# Calculated maximum gap near the Fermi level and outward shift of the neighbours of zinc vacancies

The table below lists maximum gap near the Fermi level and outward shift of the neighbours for 12 zinc vacancies, all calculated at the PBE level with Quantum ESPRESSO 7.5.

| crystal | crystal structure | defect | max. gap near the Fermi level (eV) | mean outward shift of neighbours (Å) |
|---|---|---|---|---|
| CaZnF4 | I4_1/a | Zn vacancy, cell of 23 atoms | 5.78 | 0.50 |
| MgZnO2 | Pmn2_1 | Zn vacancy, +0.8% biaxial strain in the (001) plane, cell of 31 atoms | 2.05 | 0.24 |
| ZnBeO2 | I-42d | Zn vacancy, cell of 31 atoms | 2.29 | 0.18 |
| Zn2CdS3 | P3m1 | Zn vacancy (site 2 of 4), cell of 35 atoms | 1.36 | 0.03 |
| Zn2Cd3SeS4 | R3m | Zn vacancy (next to 3 S and 1 Se), cell of 29 atoms | 0.96 | 0.02 |
| ZnSiN2 | P3m1 | Zn vacancy, cell of 35 atoms | 0.80 | 0.00 |
| Zn4Te2SeS | Amm2 | Zn vacancy (next to 2 S and 2 Te), cell of 31 atoms | 1.00 | -0.04 |
| ZnCdSeS | Pmm2 | Zn vacancy, cell of 31 atoms | 1.04 | -0.05 |
| ZnCdTeSe | Cm | Zn vacancy, +2.25% biaxial strain in the (11-20) plane, cell of 31 atoms | 0.51 | -0.09 |
| ZnTe | wurtzite | Zn vacancy, cell of 35 atoms | 1.17 | -0.15 |
| Zn3Te2Se | Cmc2_1 | Zn vacancy (site 1 of 3), cell of 23 atoms | 0.93 | -0.18 |
| Zn2TeSe | P3m1 | Zn vacancy (next to 1 Se and 3 Te), cell of 35 atoms | 0.48 | -0.21 |

At 5.78 eV, the maximum gap near the Fermi level of the Zn vacancy in CaZnF4 is the largest in the set, while the Zn vacancy in Zn2TeSe comes lowest with 0.48 eV. Crystals with a larger outward shift of the neighbours mostly have a larger maximum gap near the Fermi level as well, though not in every case. Against this trend, the Zn vacancy in ZnSiN2 has a larger outward shift of the neighbours than the Zn vacancy in ZnTe (0.00 Å and -0.15 Å), but its maximum gap near the Fermi level of 0.80 eV is smaller than the 1.17 eV of the Zn vacancy in ZnTe. The Zn vacancy in Zn2Cd3SeS4 and the Zn vacancy in ZnCdSeS also go against the tendency. Although the outward shift of the neighbours of the Zn vacancy in Zn2Cd3SeS4 is larger (0.02 Å against -0.05 Å), its maximum gap near the Fermi level of 0.96 eV is smaller than the 1.04 eV found for the Zn vacancy in ZnCdSeS. Of the crystals listed, 6 contain selenium. Their mean maximum gap near the Fermi level is 0.82 eV, while the remaining ones average 2.24 eV.